This table gives calculated change in volume per atom and density of states near the Fermi level of 14 point defects in crystals that contain nickel. The calculations were done with r2SCAN in VASP 6.6.1.

\begin{tabular}{lrrrr}
\hline
crystal & crystal structure & defect & change in volume (\%) & DOS within 0.4 eV of the Fermi level (states/eV per atom) \\
\hline
Ni & fcc & Nb-doped, cell of 27 atoms & 2.554 & 1.135 \\
Ni3Sn & P6\_3/mmc & As-doped, cell of 24 atoms & -1.696 & 0.744 \\
NiS & NiAs type & 16.7\% P, −1.5\% biaxial strain in the (0001) plane & -0.151 & 0.606 \\
MgGaNi2 & Heusler & In-doped, cell of 32 atoms & 1.230 & 0.561 \\
Al4Ni3 & R-3m & 8.33\% Au & 2.257 & 0.520 \\
NiSbS & P2\_13 & Ge-doped, cell of 24 atoms & -1.802 & 0.451 \\
Al5Ni & C2/m & 20\% Ge, +4.5\% biaxial strain in the (001) plane & 0.339 & 0.402 \\
Co2NiPtSi4 & Pm & 25\% Al & 1.742 & 0.362 \\
NiSi & P2\_13 & 6.25\% Cu & 0.942 & 0.353 \\
Ni4Pt3SiGe3 & P3m1 & 11.1\% Sb & 1.960 & 0.348 \\
Ni4Si3Ge & R3 & 12.5\% Fe & -1.396 & 0.328 \\
NiPt3Si4 & Pm & 25\% As & 4.248 & 0.313 \\
NiPdSi2 & Pmm2 & 12.5\% C & -1.462 & 0.301 \\
NiPtIr2Si4 & Pm & Au-doped, cell of 32 atoms & 0.658 & 0.224 \\
\hline
\end{tabular}

The table shows no clear relation between change in volume per atom and density of states near the Fermi level. NiPt3Si4 with 25% As has the largest change in volume per atom in the table (4.248 %), and Ge-doped NiSbS has the smallest change in volume per atom (-1.802 %).